**Crystals of space group Pmm2: mean nearest-neighbour distance, minimum optical phonon frequency and density of states near the Fermi level**

We report calculated mean nearest-neighbour distance, minimum optical phonon frequency and density of states near the Fermi level for 10 crystals of space group Pmm2. Calculations used PBE in SIESTA. The mean atomic mass column is obtained from composition alone, not from the calculations.

```
crystal      mean nearest-neighbour distance (Å)  min. optical phonon at Γ (cm⁻¹)  DOS within 0.2 eV of the Fermi level (states/eV per atom)  mean atomic mass (u)
LiNbSO                                     2.090                              149                                                       0.31                    37
CrMoN2                                     2.099                              170                                                       0.65                    44
InBSbP                                     2.241                               55                                                       0.46                    70
HfMoN2                                     2.224                              184                                                       0.08                    76
Zr3Zn                                      3.029                               27                                                       1.08                    85
Cu3BiP                                     2.439                               50                                                       0.37                    86
In3Cu2Au2Sn                                2.749                               32                                                       0.33                   123
CuPdSnBi                                   2.728                               35                                                       0.47                   124
CuAgSnBi                                   2.725                               30                                                       0.41                   125
Hf3Zn                                      3.007                               55                                                       0.92                   150
```

The highest minimum optical phonon frequency is found for HfMoN2, the lowest minimum optical phonon frequency for Zr3Zn. Crystals with a higher minimum optical phonon frequency tend to have a smaller mean nearest-neighbour distance. Hf3Zn deviates from this trend: its minimum optical phonon frequency (55 cm⁻¹) exceeds that of CuAgSnBi (30 cm⁻¹), yet its mean nearest-neighbour distance (3.007 Å) is larger than that of CuAgSnBi (2.725 Å). Averaged over the 4 crystals that contain copper, the minimum optical phonon frequency is 37 cm⁻¹. The other crystals average 107 cm⁻¹.